Calculated volume per atom and density in crystals of three elements

This table covers 12 crystals of three elements. For each crystal it gives volume per atom and density, as calculated with PBE in CP2K.

```
crystal,volume per atom (Å³),density (g/cm³)
Rb3VSe4 (I-42m),45.418,2.848
Ge5Sn2C (P3m1),24.133,5.269
HfTiSe4 (P-4m2),22.831,6.573
GaInAu4 (C2),19.265,13.969
ZrTiGe2 (R-3m),19.108,6.178
Ta4Al11Ni (C222),15.645,7.160
TaO2F (P4_2/mmc),15.018,6.411
TiAl4Ni (Amm2),14.714,4.034
WMo2Si6 (C222),13.553,7.409
Al6PN5 (P3m1),11.968,3.040
LiNbO3 (R-3c),11.014,4.458
Hf2VN3 (P-3m1),10.736,11.598
```

Sorting the table by the density does not bring the volumes per atom into any clear order. To obtain density in g/cm³, divide the mean atomic mass in u by the volume per atom in Å³. Then multiply by 1.6605. The volume per atom is largest for Rb3VSe4 (45.418 Å³). It is smallest for Hf2VN3 (10.736 Å³).